Calculations with VASP 6.6.1 at the LAK level yielded the minimum direct gap and mean nearest-neighbour distance reported below for 12 crystals that contain silicon. The mean atomic mass given in the table follows from the composition alone and does not depend on the calculations.

```
crystal   structure  mean atomic mass (u)  minimum direct gap (eV)  mean nearest-neighbour distance (Å)
Si2GeN4      P2_1/m                 26.40                    4.569                               1.7470
Si3SnO8        C2/m                 27.58                    4.496                               1.8068
ZrSiO4         R-3m                 30.55                    2.008                               1.9312
GeSiC2        P-4m2                 31.18                    2.600                               1.9275
Si3Ge          Fmm2                 39.22                    0.918                               2.3753
HfSiO4        F-43m                 45.10                    4.868                               1.6698
HfSiO4         R-3m                 45.10                    2.344                               1.9360
Si2SnC         Fmm2                 46.72                    0.313                               2.0082
Si5GeSn2       Cmm2                 56.31                    0.670                               2.4697
SiPbC2          R3m                 64.83                    0.888                               1.9829
SiGe5          Imm2                 65.21                    0.840                               2.4579
Rb2PtSi2      P-3m1                 84.44                    0.325                               2.7085
```

The largest minimum direct gap in the table is found for HfSiO4 (F-43m), at 4.868 eV, and the smallest for Si2SnC, at 0.313 eV. Across the table, the mean nearest-neighbour distance generally runs opposite to the minimum direct gap: where the minimum direct gap is larger, the mean nearest-neighbour distance is usually smaller.

This trend does not hold for every pair, however. Of Si5GeSn2 and Si2SnC, Si5GeSn2 has the larger minimum direct gap (0.670 eV against 0.313 eV), yet its mean nearest-neighbour distance (2.4697 Å) is larger than that of Si2SnC (2.0082 Å). The 4 crystals that contain oxygen have a mean minimum direct gap of 3.429 eV, while the remaining ones average 1.390 eV.